Shear modulus, elastic constant C11 and elastic constant C44 of crystals of two elements

This exercise uses 21 crystals of two elements. Their shear modulus, elastic constant C11 and elastic constant C44 come from calculations with PBE+D4 in CP2K 2026.2.

| crystal | structure | shear modulus (GPa) | C11 (GPa) | C44 (GPa) |
|---|---|---|---|---|
| CdTe | zinc blende | 12.5 | 49.3 | 18.07 |
| Li2Te | antifluorite | 19.6 | 49.3 | 22.49 |
| CuCl | wurtzite | 10.0 | 61.1 | 9.93 |
| CuI | wurtzite | 14.7 | 64.2 | 12.40 |
| CdSe | wurtzite | 13.3 | 67.0 | 11.41 |
| MgH2 | rutile | 35.4 | 68.1 | 37.75 |
| Li2Se | antifluorite | 28.3 | 70.8 | 30.20 |
| GaSb | zinc blende | 22.0 | 72.4 | 23.16 |
| AlSb | zinc blende | 30.1 | 81.7 | 38.51 |
| Li2S | antifluorite | 35.2 | 89.1 | 36.05 |
| InP | zinc blende | 31.1 | 92.0 | 41.91 |
| InP | wurtzite | 30.8 | 109.4 | 25.43 |
| Cu2S | antifluorite | 19.6 | 126.7 | 29.02 |
| LaBi | rock salt | 29.2 | 134.9 | 16.78 |
| ZnAu | CsCl type | 24.5 | 144.3 | 57.73 |
| LaSb | rock salt | 32.1 | 146.9 | 18.59 |
| AlP | wurtzite | 47.2 | 157.2 | 38.51 |
| LaAs | rock salt | 44.0 | 170.6 | 30.22 |
| LaP | rock salt | 47.8 | 181.8 | 34.01 |
| Li2O | antifluorite | 71.6 | 208.3 | 59.26 |
| SiC | R-3m | 170.8 | 477.8 | 127.39 |

There is a trend. A higher elastic constant C44 tends to go with a higher shear modulus. Compare ZnAu and LaAs. The elastic constant C44 is higher for ZnAu, 57.73 GPa against 30.22 GPa. Still, the shear modulus of ZnAu is lower, 24.5 GPa against 44.0 GPa. Li2Se and LaSb give a second exception. Li2Se has the higher elastic constant C44, 30.20 GPa against 18.59 GPa. Yet its shear modulus is lower, at 28.3 GPa against 32.1 GPa for LaSb.